This page collects maximum gap near the Fermi level and maximum atomic spin moment for 14 point defects in crystals that contain oxygen. All values come from PBE calculations in CP2K.

```
crystal     crystal structure                             defect  max. gap near the Fermi level (eV)  max. spin moment of an atom (μB)
NaNbO3                    R3c                            16.7% N                                0.90                             0.846
Ba2I2O                   Ibam                             25% Te                                2.17                             0.803
K2TaNbO6               P4/mmm         Ru-doped, cell of 40 atoms                                0.83                             1.846
AlGaO3                    R32                            16.7% N                                2.14                             0.845
KLiTa2O6                 Pmm2       Ta vacancy, cell of 29 atoms                                1.83                             0.527
LiNbO3                    R3c       Li vacancy, cell of 39 atoms                                3.29                             0.115
LuScB2O6                  R-3         Ti-doped, cell of 40 atoms                                2.88                             1.049
SrZrO3       cubic perovskite                            4.17% N                                2.68                             0.642
NiN2O6                   Pa-3       Ni vacancy, cell of 35 atoms                                1.38                             1.241
MnO                      R-3m  Li interstitial, cell of 29 atoms                                0.73                             4.673
SiO2                 P4_2/mnm   F interstitial, cell of 25 atoms                                3.21                             0.655
Ba3SrNb2O9              P-3m1         Ti-doped, cell of 30 atoms                                2.83                             0.170
HfO2                 P4_2/nmc       Hf vacancy, cell of 23 atoms                                3.45                             0.771
ZrHfTi2O8                Pmm2          P-doped, cell of 24 atoms                                0.80                             0.928
```

In most cases, a larger maximum atomic spin moment goes together with a smaller maximum gap near the Fermi level. The tendency does not hold for Ti-doped LuScB2O6 and the Ta vacancy in KLiTa2O6. With 1.049 μB against 0.527 μB, Ti-doped LuScB2O6 has the larger maximum atomic spin moment, yet its maximum gap near the Fermi level (2.88 eV) is larger than that of the Ta vacancy in KLiTa2O6 (1.83 eV). A further case is the Hf vacancy in HfO2, which has a larger maximum atomic spin moment than Ti-doped Ba3SrNb2O9 (0.771 μB and 0.170 μB) but a maximum gap near the Fermi level that is larger than the one for Ti-doped Ba3SrNb2O9 (3.45 eV versus 2.83 eV). The table places the Hf vacancy in HfO2 at one end of the maximum gap near the Fermi level range, with 3.45 eV, and the Li interstitial in MnO at the other, with 0.73 eV. A nearly equal maximum atomic spin moment (0.846 μB for NaNbO3 with 16.7% N, 0.845 μB for AlGaO3 with 16.7% N) does not bring a similar maximum gap near the Fermi level here, since the values are 0.90 eV and 2.14 eV.